The table below lists 7 films that contain barium. For each crystal it gives the surface energy, band gap and work function. All values were calculated with PBEsol in CP2K 2026.2.

```
crystal,crystal structure,film,surface energy (J/m²),band gap (eV),work function (eV)
Ba2SrSi6(11-20),P-3m1,4.0 Å,0.7,0.00,3.7
BaCo2Ge2(100),I4/mmm,4.0 Å,1.3,0.00,4.5
Ba2Ag2CS(11-20),P-6m2,8.5 Å,0.6,0.00,3.1
BaB6(110),Pm-3m,12.0 Å,2.8,0.00,4.6
BaFe2As2(101),I4/mmm,3.7 Å,1.0,0.00,4.2
BaNi2AsP(100),I4mm,5.9 Å,1.0,0.00,3.4
BaAl2In2(010),Imm2,9.5 Å,0.7,0.00,3.8
```

A pattern appears when we sort by work function. As the work function becomes larger, the surface energy mostly becomes higher. Some crystals may break the pattern. Not every crystal follows this trend. Compare BaAl2In2(010) with BaNi2AsP(100). BaAl2In2(010) has the larger work function of the two, 3.8 eV against 3.4 eV. Yet its surface energy is lower, 0.7 J/m² against 1.0 J/m².